Using VASP 6.6.1 with rSCAN, we calculated the net spin moments per atom of 10 crystals of space group P4/mmm, and the results are collected in the table. Structures used here were relaxed beforehand with PBE. Values of mean atomic mass follow from the formula alone.

| crystal | mean atomic mass (u) | net moment per atom (μB) |
|---|---|---|
| TiAlCo2 | 48.2 | 0.254 |
| SrCaRu2O6 | 42.6 | 0.421 |
| Mg2Co2N | 36.1 | 0.572 |
| CrInCN | 48.2 | 0.617 |
| Co2Cu2N | 51.8 | 0.644 |
| MgCo2CuN | 43.9 | 0.646 |
| MnNi6Pt | 75.3 | 1.065 |
| CoPt | 127.0 | 1.225 |
| Mn6Ga2CN | 49.5 | 1.718 |
| MnFe3 | 55.6 | 2.713 |

At 2.713 μB, the net spin moment per atom of MnFe3 is the largest listed. TiAlCo2 sits at the other end with 0.254 μB. Crystals with a larger net spin moment per atom mostly have a higher mean atomic mass as well, though not without exceptions. For Mg2Co2N (net spin moment per atom 0.572 μB, mean atomic mass 36.1 u) and TiAlCo2 (net spin moment per atom 0.254 μB, mean atomic mass 48.2 u), the tendency fails: the larger net spin moment per atom belongs to Mg2Co2N, yet its mean atomic mass is lower. Splitting the table, the 3 crystals that contain manganese average 1.832 μB in net spin moment per atom, while the others average 0.626 μB.